**Density, mean nearest-neighbour distance and effective electron mass across crystals that contain silicon**

The table below lists the density, mean nearest-neighbour distance and effective electron mass of 7 crystals that contain silicon, all calculated with RPBE in SIESTA 5.4.2.

```json
[
  {"crystal": "SiO2", "structure": "C222_1", "density (g/cm³)": 2.21, "mean nearest-neighbour distance (Å)": 1.64, "electron mass (mₑ)": 6.79},
  {"crystal": "SiGeO4", "structure": "P2_1", "density (g/cm³)": 3.02, "mean nearest-neighbour distance (Å)": 1.70, "electron mass (mₑ)": 0.67},
  {"crystal": "HfSiSnO6", "structure": "P2", "density (g/cm³)": 3.76, "mean nearest-neighbour distance (Å)": 1.79, "electron mass (mₑ)": 1.03},
  {"crystal": "TiSi2SnO8", "structure": "Pmmm", "density (g/cm³)": 4.75, "mean nearest-neighbour distance (Å)": 1.88, "electron mass (mₑ)": 0.58},
  {"crystal": "ZrSi2SnO8", "structure": "Immm", "density (g/cm³)": 5.11, "mean nearest-neighbour distance (Å)": 1.88, "electron mass (mₑ)": 0.31},
  {"crystal": "ZrHfSi2O8", "structure": "Immm", "density (g/cm³)": 5.89, "mean nearest-neighbour distance (Å)": 1.88, "electron mass (mₑ)": 0.52},
  {"crystal": "Lu2HfSiO7", "structure": "Cm", "density (g/cm³)": 6.84, "mean nearest-neighbour distance (Å)": 1.87, "electron mass (mₑ)": 0.46}
]
```

As a rough rule, crystals with a higher density here tend to have a smaller effective electron mass, though not in every case. For HfSiSnO6 and SiGeO4, the density is 3.76 g/cm³ and 3.02 g/cm³, and the effective electron mass is 1.03 mₑ and 0.67 mₑ. Here the crystal with the higher density has the larger effective electron mass, against the tendency.